### Crystals of three elements compared by densities of states near the Fermi level

The table lists the densities of states near the Fermi level of 15 crystals of three elements, calculated with LDA in FLEUR MaX-R8.1. The structures had been relaxed beforehand with a different method, r2SCAN+rVV10. The mean atomic mass is not a calculated result. It follows from the formula.

```
crystal   structure  mean atomic mass (u)  DOS within 0.2 eV of the Fermi level (states/eV per atom)
ZnSiN2        P-6m2                 30.37                                                      0.277
InBN2          P3m1                 38.41                                                      0.606
Sn2CS2       I4/mmm                 62.71                                                      0.282
PtMoS4         C2/m                 69.88                                                      0.518
PtWS4         P-3m1                 84.53                                                      0.196
PtReS4         C2/m                 84.92                                                      0.506
Hf2CS2       I4/mmm                 86.62                                                      0.151
Hf2TeS3        P3m1                 96.79                                                      0.375
SnSbBr         P3m1                106.79                                                      0.363
TiMoTe4       P-6m2                109.04                                                      0.364
NbMoTe4       P-6m2                116.54                                                      0.584
CdPbSe2        P4mm                119.39                                                      0.170
MoSnTe4       P-6m2                120.84                                                      0.330
PtMoTe4       P-6m2                133.57                                                      0.468
Hf2Te3Se       P3m1                136.46                                                      0.265
```

Here the mean atomic mass does not follow the density of states near the Fermi level in any clear pattern. Split the table: 5 crystals contain molybdenum, with a mean density of states near the Fermi level of 0.453 states/eV per atom. The others average 0.319 states/eV per atom.